For 13 films with (001) faces, density of states near the Fermi level and work function were calculated with vdW-DF-cx using SIESTA 5.4.2. The results are listed below. Geometries come from an earlier relaxation with PBEsol.

```
crystal         crystal structure                    film  DOS within 0.2 eV of the Fermi level (states/eV per atom)  work function (eV)
ScP(001)                rock salt                  10.5 Å                                                      0.129                 4.3
ZrHfN2(001)              I4_1/amd                   9.0 Å                                                      0.356                 1.9
Zr2HfN3(001)                 Immm                  19.3 Å                                                      0.367                 2.4
TiTa2N3(001)               I4/mmm                  13.0 Å                                                      0.430                 2.8
Ti2Si2GeC(001)                  –   9 Å, C at the surface                                                      0.437                 4.0
PdSn4(001)                   Ccce                  12.8 Å                                                      0.467                 4.2
Nb4CrN5(001)               I4/mmm                  11.0 Å                                                      0.490                 3.3
Ni3Sn2Sb2(001)               C2/m                   5.1 Å                                                      0.574                 4.2
AlCo(001)                   P2_13                   9.1 Å                                                      1.154                 4.4
FeCo2(001)                   Cmcm                   4.1 Å                                                      1.168                 4.8
AlCo3(001)                      –  8 Å, Al at the surface                                                      1.210                 4.6
NiCu(001)                    C2/m                   4.2 Å                                                      1.336                 4.6
Pd3Ir2(001)                  Immm                  13.6 Å                                                      1.474                 4.9
```

Pd3Ir2(001) has the highest density of states near the Fermi level, 1.474 states/eV per atom, and ScP(001) the lowest, 0.129 states/eV per atom. Work function generally follows density of states near the Fermi level: crystals whose density of states near the Fermi level is higher mostly have a larger work function. Compare Nb4CrN5(001) and ScP(001): Nb4CrN5(001) has the higher density of states near the Fermi level (0.490 states/eV per atom, 0.129 states/eV per atom), yet its work function of 3.3 eV is smaller than that of ScP(001), 4.3 eV. The 3 crystals that contain cobalt have a mean density of states near the Fermi level of 1.177 states/eV per atom. The others average 0.606 states/eV per atom.